Table of maximum atomic orbital moment and net spin moment per atom for crystals that contain copper

The table lists the maximum atomic orbital moment and net spin moment per atom of 13 crystals that contain copper. All values were calculated with PBEsol+SOC in VASP 6.6.1. The structures used here were not relaxed with the same method. Their relaxation had been done with r2SCAN.

```
crystal       structure  max. orbital moment of an atom (μB)  net moment per atom (μB)
Sr4MnCuO6          C2/m                                 0.01                     0.333
SrCuO2             Cmcm                                 0.02                     0.081
CoCu7             P-6m2                                 0.10                     0.134
CuGeO3              R-3                                 0.08                     0.199
MnCuO2           I4_122                                 0.01                     0.872
Ta2CuO6         P-42_1m                                 0.10                     0.111
VCu8             I4/mmm                                 0.02                     0.282
Ti3Al2Ni2Cu3       Amm2                                 0.00                     0.103
Cu6SiO8           F-43m                                 0.07                     0.338
ZnCuGe2O6            R3                                 0.09                     0.100
NiCu3O4            Fmmm                                 0.01                     0.077
AlNiCu3              Cm                                 0.02                     0.036
AlNi2Cu3O6         C2/m                                 0.06                     0.167
```

In this table, the net spin moment per atom and the maximum atomic orbital moment show no clear relation.